The minimum direct gap and ionisation energy given here for 10 films with (11-20) faces were obtained by calculation, using PBE as implemented in CP2K 2026.2. Before these calculations, all structures were relaxed with a different method, PBEsol.

\begin{tabular}{lrrrr}
\hline
crystal & crystal structure & film & minimum direct gap (eV) & ionisation energy (eV) \\
\hline
BN(11-20) & wurtzite & 12.7 Å & 4.36 & 6.70 \\
Zn5Se2S3(11-20) & R3m & 5.8 Å & 2.54 & 5.84 \\
HfCdO3(11-20) & R3c & 11.0 Å & 2.35 & 6.33 \\
MgZnO2(11-20) & R3m & 4.8 Å & 2.03 & 5.46 \\
GaInAs2(11-20) & R3m & 4.2 Å & 1.80 & 5.03 \\
GaInSb2(11-20) & P3m1 & 6.7 Å & 0.93 & 4.86 \\
InBAs2(11-20) & P3m1 & 7.5 Å & 0.84 & 4.55 \\
MgGeN2(11-20) & P3m1 & 8.0 Å & 0.76 & 4.99 \\
Si2GeC(11-20) & P3m1 & 3.4 Å & 0.58 & 4.89 \\
Ti2SiO3(11-20) & – & 8 Å, Si at the surface & 0.38 & 4.30 \\
\hline
\end{tabular}

Of all crystals in the table, BN(11-20) has the largest minimum direct gap (4.36 eV) and Ti2SiO3(11-20) the smallest (0.38 eV). In most cases, a crystal whose ionisation energy is higher also has a minimum direct gap that is larger, although there are exceptions. MgGeN2(11-20) and GaInSb2(11-20) go against this tendency. The ionisation energy of MgGeN2(11-20) (4.99 eV) is higher than that of GaInSb2(11-20) (4.86 eV), yet its minimum direct gap (0.76 eV) is smaller than the minimum direct gap of GaInSb2(11-20) (0.93 eV).